Point defects in crystals that contain aluminium: maximum gap near the Fermi level and distance to the site's neighbours

What we had here were 10 point defects in crystals that contain aluminium, and for each of them we calculated the maximum gap near the Fermi level and distance to the site's neighbours with PBE, using VASP.

```
crystal      crystal structure                      defect  max. gap near the Fermi level (eV)  mean distance to neighbours (Å)
AlInSbAs                   R3m  Pb-doped, cell of 28 atoms                                 0.5                            2.871
Al4Sb3P                  P-43m  Te-doped, cell of 32 atoms                                 0.8                            2.763
Sc3Al2InN6                P3m1  Pb-doped, cell of 36 atoms                                 1.0                            2.317
Al2Ga2Se3S3                 P1                    16.7% Cl                                 1.0                            2.716
Al4GaAsP4                   Cm  Si-doped, cell of 30 atoms                                 1.3                            2.428
Al4C3                     R-3m   N-doped, cell of 28 atoms                                 1.4                            2.058
ScAl4InN6                   Cm                    8.33% Cd                                 2.1                            2.212
AlGaO3                     R32                     16.7% F                                 2.2                            2.310
Al2GaN3                     Cm  Ge-doped, cell of 36 atoms                                 2.8                            1.986
La2AlGaO6                  R-3  Ca-doped, cell of 30 atoms                                 4.5                            2.392
```

Ca-doped La2AlGaO6 stood out with the largest maximum gap near the Fermi level of the set, 4.5 eV, and Pb-doped AlInSbAs with the smallest maximum gap near the Fermi level, 0.5 eV. As a tendency rather than a strict rule, the crystals with the larger maximum gaps near the Fermi level had the smaller distances to the site's neighbours.

An exception we marked was Ca-doped La2AlGaO6. Its maximum gap near the Fermi level of 4.5 eV was larger than the 1.4 eV of N-doped Al4C3, but its distance to the site's neighbours of 2.392 Å came out larger than the 2.058 Å of N-doped Al4C3. The 5 crystals that contain gallium had a mean maximum gap near the Fermi level of 2.4 eV, compared with 1.2 eV for the others.